### Band gap and density of crystals that contain sulfur

This table holds calculated band gap and density for 9 crystals that contain sulfur. The method is r2SCAN, the program VASP 6.6.1.

```
crystal            band gap (eV)  density (g/cm³)
PbS2 (rutile)                0.0            5.636
La2Se2S (P-6m2)              1.5            4.450
Ba2CuS3 (P-6)                0.0            3.470
SnTeS (R3m)                  0.0            5.518
ZnCu2SnSe3S (P1)             0.2            5.414
AlInS3 (Cm)                  2.0            3.749
Li4Cd2GeSnS8 (Pm)            2.6            3.298
Na2SrPbS4 (I-42m)            2.1            3.743
TlCuSeS (P-4)                0.0            6.572
```

A larger band gap tends to go with a lower density. Compare La2Se2S with Ba2CuS3: band gap 1.5 eV against 0.0 eV, density 4.450 g/cm³ against 3.470 g/cm³. The band gap of La2Se2S is larger, and still its density is higher. For the 3 crystals that contain copper, the mean band gap is 0.1 eV. For the rest it is 1.4 eV.